We run MACE-MPA-0 calculations in MACE 0.3.16 on 15 crystals that contain molybdenum and collect their longitudinal speed of sound and shear modulus in the table below.

```
crystal,longitudinal speed of sound (km/s),shear modulus (GPa)
CoCuPtMo9 (P4mm),5.228,46
NiMoSi (half-Heusler),6.130,49
Ta4NbMo (C2/m),4.426,49
ReMoSbS2 (Pm),4.213,49
NbMo (P2/m),6.002,66
V2WMoO8 (P1),6.569,73
MnAl2Mo3 (P4mm),6.070,73
Mo6SiAs (Pm-3),6.323,74
CoRuMo2 (P4/mmm),6.057,98
Ta2NbCo12Mo (Imm2),5.817,100
NbIr2MoSi2 (Pmn2_1),5.760,101
ReMo2O9 (P-3m1),8.022,103
NbWMo2 (Heusler),6.365,122
MoSiGe (P3_212),7.045,125
Ta2Mo2Si5Ge3 (Amm2),6.603,137
```

If we scan the shear modulus column, Ta2Mo2Si5Ge3 comes out on top and CoCuPtMo9 ends up at the bottom. Shear modulus and longitudinal speed of sound tend to move together here: a higher shear modulus usually comes with a higher longitudinal speed of sound.

Take NbIr2MoSi2 and NiMoSi. The shear modulus of NbIr2MoSi2 is higher, 101 GPa against 49 GPa, but its longitudinal speed of sound, 5.760 km/s, is lower than that of NiMoSi, 6.130 km/s. The shear modulus doesn't separate NbIr2MoSi2 from ReMo2O9 (101 GPa against 103 GPa), but the longitudinal speed of sound does: 5.760 km/s against 8.022 km/s.